## Calculated formation energy and volume per atom of crystals of space group F-43m

Ran 13 crystals of space group F-43m in VASP with PBE. The table lists the resulting formation energy and volume per atom. The mean atomic mass column comes from the formula, not from the calculations.

| crystal | formation energy (eV/atom) | volume per atom (Å³) | mean atomic mass (u) |
|---|---|---|---|
| InBSeF4 | -1.89 | 14.48 | 40.1 |
| BaNbCrPbO6 | -2.31 | 13.07 | 58.5 |
| CuRu2P2I2 | -0.18 | 21.47 | 83.1 |
| Na2CdPb | -0.16 | 26.44 | 91.4 |
| MoTeS | -0.53 | 22.90 | 85.2 |
| Zr4NiMo | -0.20 | 19.93 | 86.6 |
| ZrVMnOs | -0.24 | 14.91 | 96.8 |
| Mn3O4 | -1.59 | 11.15 | 32.7 |
| BaSrMgWO6 | -2.74 | 13.30 | 52.9 |
| SrLaAgTeO6 | -1.78 | 14.63 | 55.8 |
| Ho4CdNi | -0.32 | 25.17 | 138.5 |
| MoTeBr | -0.33 | 25.74 | 101.2 |
| Mn4Fe18MoB6 | -0.18 | 10.07 | 47.8 |

Sorting by mean atomic mass roughly sorts by volume per atom too. A higher mean atomic mass mostly goes with a larger volume per atom. One case that does not fit: ZrVMnOs against MoTeS. The mean atomic mass of ZrVMnOs is higher (96.8 u against 85.2 u). Its volume per atom is smaller (14.91 Å³ against 22.90 Å³). Na2CdPb has the largest volume per atom in the table, 26.44 Å³. Mn4Fe18MoB6 has the smallest, 10.07 Å³. Split the table. The 3 crystals that contain manganese have a mean volume per atom of 12.04 Å³. The remaining ones have 19.71 Å³.